Calculations with HSE06@PBE in GPAW 26.7.0 provided the minimum direct gaps of the 12 crystals that contain zinc in the table. The calculations used crystal structures that had been relaxed with PBE. Unlike the other columns, the mean atomic mass was derived from the formula.

```
crystal        structure  mean atomic mass (u)  minimum direct gap (eV)
ZnCd3SeS3           P3m1                    72                     1.97
MgZn3O4             Pmm2                    36                     2.90
MgZnF4          I4_1/amd                    28                     6.61
BaZnNF            P4/nmm                    59                     2.61
ZrZnB2O6             R-3                    27                     6.29
ZnCl2              I-42d                    45                     5.56
ZnCdGe2O4             Pm                    48                     1.65
CaZnPI               R3m                    66                     2.54
ZnSO4               Pnma                    27                     5.93
ZnSnO2              I4mm                    54                     1.96
MgZn3S4             Pmm2                    44                     3.38
Mg3Zn3TeSe3S2       P31m                    58                     2.55
```

A larger minimum direct gap is mostly accompanied by a lower mean atomic mass in this table. Although the minimum direct gap of BaZnNF (2.61 eV) is larger than that of ZnCdGe2O4 (1.65 eV), the mean atomic mass of BaZnNF (59 u) is higher than that of ZnCdGe2O4 (48 u). With 6.61 eV, the minimum direct gap of MgZnF4 is the largest in the set. With 1.65 eV, that of ZnCdGe2O4 is the smallest.